For 13 crystals of space group P3, the minimum direct gaps were calculated with HSE06@PBE using GPAW, and the results are collected in the table below. Prior to these calculations, all structures had been relaxed using r2SCAN. Mean atomic masses are included for reference. They are fixed by the composition and do not come from the calculations.

| crystal | minimum direct gap (eV) | mean atomic mass (u) |
|---|---|---|
| AlGaIn4N6 | 1.4 | 53.3 |
| Ba2SrSi6N2O12 | 6.6 | 32.6 |
| Si3GeO8 | 6.8 | 23.7 |
| Mg6Te4SeS | 2.8 | 63.9 |
| ZrSi3O8 | 6.8 | 25.3 |
| HfSi2PbO8 | 3.6 | 47.5 |
| Cd6Te4SeS | 1.1 | 108.0 |
| Tl2SnBiAsS6 | 1.8 | 91.2 |
| Si2GePbO8 | 3.8 | 38.7 |
| YGaIn4N6 | 1.6 | 58.5 |
| K2SnBiAsS6 | 2.2 | 61.2 |
| HfSi2GeO8 | 6.5 | 36.3 |
| Zn6Te4SeS | 1.6 | 84.5 |

As a rule, though not without exceptions, the crystals with a larger minimum direct gap are those with a lower mean atomic mass. An exception is Mg6Te4SeS compared with AlGaIn4N6: although the minimum direct gap of Mg6Te4SeS is larger (2.8 eV against 1.4 eV), its mean atomic mass is higher (63.9 u against 53.3 u).